Here are the calculated work function, density of states near the Fermi level and surface energy of 11 films that contain carbon. Method: r2SCAN, run in VASP 6.6.1.

<table>
<tr><th>crystal</th><th>crystal structure</th><th>film</th><th>work function (eV)</th><th>DOS within 0.2 eV of the Fermi level (states/eV per atom)</th><th>surface energy (J/m²)</th></tr>
<tr><td>TaNbC(11-20)</td><td>P3m1</td><td>7.8 Å</td><td>3.460</td><td>0.6</td><td>3.420</td></tr>
<tr><td>TiVCN(110)</td><td>P4/mmm</td><td>8.3 Å</td><td>3.610</td><td>0.6</td><td>1.435</td></tr>
<tr><td>Hf2Ti2C3N(11-20)</td><td>R-3m</td><td>7.9 Å</td><td>3.630</td><td>0.3</td><td>3.431</td></tr>
<tr><td>TiNbCN(010)</td><td>C2/m</td><td>6.1 Å</td><td>3.635</td><td>0.4</td><td>3.050</td></tr>
<tr><td>NbC(001)</td><td>rock salt</td><td>11.1 Å</td><td>3.650</td><td>0.3</td><td>1.547</td></tr>
<tr><td>HfNb2MoC4(010)</td><td>C2/m</td><td>6.3 Å</td><td>3.862</td><td>0.4</td><td>3.053</td></tr>
<tr><td>ScGa3C3(11-20)</td><td>P-6m2</td><td>5.1 Å</td><td>3.881</td><td>0.1</td><td>0.781</td></tr>
<tr><td>Mo2C(10-10)</td><td>P-31m</td><td>18.0 Å</td><td>4.396</td><td>0.7</td><td>3.125</td></tr>
<tr><td>Ti2GaC(10-10)</td><td>P6_3/mmc</td><td>5.3 Å</td><td>4.426</td><td>0.8</td><td>2.554</td></tr>
<tr><td>ZrTa2C3(10-10)</td><td>P-3m1</td><td>11.0 Å</td><td>4.462</td><td>0.3</td><td>3.700</td></tr>
<tr><td>TiC(001)</td><td>rock salt</td><td>10.7 Å</td><td>4.627</td><td>0.1</td><td>1.796</td></tr>
</table>

Across the table, the surface energy ranges from 0.781 J/m² for ScGa3C3(11-20) to 3.700 J/m² for ZrTa2C3(10-10). In this set, the density of states near the Fermi level does not follow the surface energy in any clear way. With 3.420 J/m² and 3.431 J/m², TaNbC(11-20) and Hf2Ti2C3N(11-20) are nearly equal in surface energy. Their density of states near the Fermi level is not: 0.6 states/eV per atom versus 0.3 states/eV per atom.